## Summary of transverse speed of sound and volume per atom for crystals that contain sulfur

Using SIESTA with PW91, we calculated the transverse speed of sound and volume per atom of 8 crystals that contain sulfur. The table summarizes the values.

| crystal | structure | transverse speed of sound (km/s) | volume per atom (Å³) |
|---|---|---|---|
| Hg2SeS | R3m | 1.3 | 28.88 |
| Cd3TeSeS | P3m1 | 1.6 | 30.57 |
| Cd2SeS | P3m1 | 1.7 | 27.37 |
| CdHgS2 | P3m1 | 1.7 | 25.93 |
| Cd2SeS | R3m | 1.8 | 27.91 |
| CdS | zinc blende | 1.9 | 25.62 |
| Mg2SeS | R3m | 2.6 | 25.45 |
| LaS | rock salt | 2.7 | 25.77 |

The transverse speed of sound and the volume per atom mostly move in opposite directions. A crystal with a higher transverse speed of sound usually has a smaller volume per atom. Comparing Cd2SeS (R3m) with CdHgS2 shows an exception. The transverse speed of sound of Cd2SeS (R3m) is higher (1.8 km/s against 1.7 km/s), while its volume per atom is larger (27.91 Å³ against 25.93 Å³).

Taking the 5 crystals that contain selenium as one group, their mean volume per atom is 28.04 Å³. The remaining crystals have a mean of 25.77 Å³. The volume per atom ranges from 25.45 Å³ for Mg2SeS to 30.57 Å³ for Cd3TeSeS.